### Calculated elastic constant C12 and Young's modulus for crystals of two elements

Calculated elastic constant C12 and Young's modulus of 15 crystals of two elements (rSCAN, VASP).

```
crystal             C12 (GPa)  Young's modulus (GPa)
TiN (rock salt)         145.9                  495.3
SnO2 (rutile)           182.8                  260.5
BaS (rock salt)          16.6                   66.3
GaSb (zinc blende)       34.6                   88.5
ZrAs (rock salt)         33.5                  174.2
PbS (rock salt)          18.8                   83.8
AlN (wurtzite)          140.9                  334.2
BaO (rock salt)          48.5                   96.8
TiPt3 (Cu3Au type)      204.0                  302.1
GeO2 (rutile)           204.5                  375.9
TiPd3 (Cu3Au type)      155.7                  246.4
CdO (rock salt)         112.6                  144.1
InAs (zinc blende)       42.1                   64.3
Si2Ge (I4_1/amd)         26.8                  158.3
ZrC (zinc blende)       137.4                  113.6
```

Crystals with a higher elastic constant C12 mostly have a higher Young's modulus. Compared with ZrAs, BaO has the higher elastic constant C12 (48.5 GPa against 33.5 GPa), yet its Young's modulus of 96.8 GPa is lower than the 174.2 GPa of ZrAs. The Young's modulus ranges from 64.3 GPa for InAs to 495.3 GPa for TiN. Mean Young's modulus: 347.9 GPa for the 3 crystals that contain titanium, 163.4 GPa for the rest.